### Table of crystals that contain tellurium with mean nearest-neighbour distance and formation energy

The table holds 15 crystals that contain tellurium. It lists their mean nearest-neighbour distance and formation energy. SIESTA 5.4.2 was used to compute these with PBE+D3. The mean atomic mass does not come from the calculations. The formula fixes it.

| crystal | structure | mean nearest-neighbour distance (Å) | formation energy (eV/atom) | mean atomic mass (u) |
|---|---|---|---|---|
| ZnHg4Te5 | I-4m2 | 2.81 | −0.13 | 150.57 |
| BiSbTe3 | R3m | 3.10 | −0.20 | 142.71 |
| BiSbTe3 | C2/m | 3.08 | −0.20 | 142.71 |
| BiSbTe2S | Cm | 2.96 | −0.25 | 123.60 |
| InAgTeS | I2_12_12_1 | 2.60 | −0.37 | 95.59 |
| In2TeSe | R3m | 2.78 | −0.45 | 109.05 |
| Cd2TeSe | C2 | 2.70 | −0.46 | 107.85 |
| In4TeSe2S | P3m1 | 2.71 | −0.52 | 97.11 |
| Zn3HgTeS3 | Cm | 2.43 | −0.55 | 77.56 |
| Ga4TeSe2S | P3m1 | 2.49 | −0.56 | 74.56 |
| Na2Ag2TeSe | P4mm | 2.91 | −0.60 | 78.05 |
| Al8Te3Se3S2 | Pm | 2.49 | −0.62 | 56.23 |
| MgHgTeSe | R3m | 2.67 | −0.66 | 107.87 |
| Mg5Te4Se | R3m | 2.73 | −0.93 | 71.09 |
| Mg4TeS3 | Pm | 2.50 | −1.34 | 40.12 |

The mean atomic mass mostly grows with the formation energy. A few crystals may break this pattern. Compare Zn3HgTeS3 with MgHgTeSe. The formation energy is higher for Zn3HgTeS3, at −0.55 eV/atom against −0.66 eV/atom. The mean atomic mass of Zn3HgTeS3, 77.56 u, is nevertheless lower than that of MgHgTeSe, 107.87 u. Another exception follows from InAgTeS and Cd2TeSe. For InAgTeS, the formation energy is −0.37 eV/atom. For Cd2TeSe, it is −0.46 eV/atom. So InAgTeS has the higher formation energy. The mean atomic mass of InAgTeS, however, is lower: 95.59 u against 107.85 u. Of all crystals here, ZnHg4Te5 has the highest formation energy. Its value is −0.13 eV/atom. The lowest formation energy is that of Mg4TeS3, at −1.34 eV/atom.